# Minimum direct gaps across crystals that contain rubidium

I ran PBE+D3 calculations in CP2K for 6 crystals that contain rubidium. The table gives their minimum direct gaps. Before these calculations, the structures were relaxed with PBE. The mean atomic mass column comes straight from the formula, not from any calculation.

| crystal | structure | mean atomic mass (u) | minimum direct gap (eV) |
|---|---|---|---|
| RbLi3O2 | P-3m1 | 23 | 1.965 |
| Rb6AlGaO6 | Cm | 50 | 2.417 |
| RbAg3O2 | P-3m1 | 74 | 1.387 |
| RbAu3O2 | P-3m1 | 118 | 1.860 |
| RbLaO2 | R-3m | 64 | 3.376 |
| RbAu2Br3 | Cmcm | 120 | 1.365 |

Crystals with a larger minimum direct gap mostly have a lower mean atomic mass. It is a tendency, not a strict rule. Against this, RbLaO2 has a larger minimum direct gap than RbLi3O2 (3.376 eV against 1.965 eV). Its mean atomic mass, 64 u, is higher than that of RbLi3O2, 23 u. RbLaO2 has the largest minimum direct gap in the table, at 3.376 eV. RbAu2Br3 has the smallest, at 1.365 eV.